# Survey of Fermi velocity and net spin moment per atom across crystals of the WC type

The table below lists the Fermi velocity and net spin moment per atom of 9 crystals of the WC type, calculated with PBEsol in FLEUR. Unlike the other columns, the mean atomic mass is not a result of the calculations but is obtained from the formula of each crystal.

| crystal | mean atomic mass (u) | mean Fermi velocity (×10⁵ m/s) | net moment per atom (μB) |
|---|---|---|---|
| FePt | 125.5 | 4.105 | 1.56 |
| FeCu | 59.7 | 3.802 | 1.17 |
| CoPt | 127.0 | 3.758 | 1.10 |
| HfCr | 115.2 | 3.155 | 1.03 |
| CoAg | 83.4 | 2.995 | 0.86 |
| NiPt | 126.9 | 2.481 | 0.54 |
| TaCo | 119.9 | 2.788 | 0.43 |
| NbCo | 75.9 | 3.224 | 0.31 |
| TiN | 30.9 | 2.729 | 0.20 |

Among the crystals in the table, FePt has the largest net spin moment per atom, at 1.56 μB, and TiN has the smallest net spin moment per atom, at 0.20 μB. A positive relation between net spin moment per atom and Fermi velocity is apparent. Crystals whose net spin moment per atom is larger generally have a higher Fermi velocity, though not in every case. CoAg and NbCo go against this tendency. CoAg has the larger net spin moment per atom of the two (0.86 μB against 0.31 μB). Yet its Fermi velocity is lower: 2.995 ×10⁵ m/s against 3.224 ×10⁵ m/s. The 3 crystals that contain platinum have a mean net spin moment per atom of 1.07 μB, compared with 0.67 μB for the remaining ones.